We worked through 9 crystals of space group I-4m2 in SIESTA, computing the band gap, mean nearest-neighbour distance and formation energy of each with AM05, and the results went into the table below.

| crystal | band gap (eV) | mean nearest-neighbour distance (Å) | formation energy (eV/atom) |
|---|---|---|---|
| SnAs2Te2S2 | 0.000 | 2.7112 | 0.0803 |
| SnSb2Te2S2 | 0.000 | 2.8407 | −0.0692 |
| Ga3Sb2As | 0.000 | 2.5858 | −0.1834 |
| NaLiBi2Te4 | 0.279 | 3.1145 | −0.4854 |
| Ga5AsN4 | 0.000 | 2.0292 | −0.4015 |
| NbInO4 | 1.965 | 2.0098 | −2.2579 |
| Mg4SbNCl2 | 0.492 | 2.4219 | −0.8551 |
| Ag2PdSnO4 | 0.000 | 2.1356 | −0.5603 |
| InCuAg2 | 0.000 | 2.8350 | 0.0165 |

As a tendency rather than a strict rule, the crystals with the larger band gaps had the lower formation energies. Take NaLiBi2Te4 and Ag2PdSnO4. NaLiBi2Te4 had a larger band gap (0.279 eV vs. 0.000 eV) but a higher formation energy (−0.4854 eV/atom vs. −0.5603 eV/atom), which went against the trend. SnAs2Te2S2 stood out with the highest formation energy of the set, 0.0803 eV/atom, and NbInO4 with the lowest formation energy, −2.2579 eV/atom. Band gaps calculated with AM05 are usually smaller than measured ones.